Calculations with PET-MAD-S 1.6 in UPET 0.3.1 supplied the formation energy and volume per atom shown for the 13 crystals of space group Pm in this table. Unlike the other columns, the mean atomic mass comes from the formula alone and not from the calculations.

| crystal | formation energy (eV/atom) | mean atomic mass (u) | volume per atom (Å³) |
|---|---|---|---|
| Si5GeSn2C4 | 0.67 | 41.54 | 15.0 |
| InCu3Ag2Sn2 | 0.10 | 94.83 | 17.9 |
| SiSn5N8 | 0.03 | 52.41 | 15.3 |
| In6SbAs5 | -0.34 | 98.77 | 29.4 |
| Al2GaIn3As4P2 | -0.46 | 69.15 | 24.7 |
| ZrVSiGe | -0.51 | 60.72 | 16.0 |
| Zn3Be2Te3SeS | -0.65 | 70.80 | 23.2 |
| Zn4TeSeS2 | -0.84 | 66.53 | 22.5 |
| Al4Ga4SbN7 | -0.84 | 37.91 | 13.0 |
| Y4AlGaIn4N10 | -0.87 | 52.58 | 12.7 |
| Al5InN6 | -1.33 | 27.81 | 11.2 |
| Hf2Ti3Mo3N8 | -1.35 | 56.28 | 10.4 |
| YScAl4N6 | -1.47 | 27.15 | 10.5 |

There is a broad tendency for the mean atomic mass to follow the volume per atom, so that a larger volume per atom mostly comes with a higher mean atomic mass. Compare Al4Ga4SbN7 with Hf2Ti3Mo3N8. The former has the larger volume per atom, 13.0 Å³ against 10.4 Å³, but its mean atomic mass is lower, 37.91 u against 56.28 u. Of the crystals in the table, In6SbAs5 has the largest volume per atom, at 29.4 Å³, and Hf2Ti3Mo3N8 has the smallest, at 10.4 Å³. A near match in volume per atom (10.4 Å³ for Hf2Ti3Mo3N8, 10.5 Å³ for YScAl4N6) does not carry over to the mean atomic mass, which is 56.28 u for Hf2Ti3Mo3N8 and 27.15 u for YScAl4N6.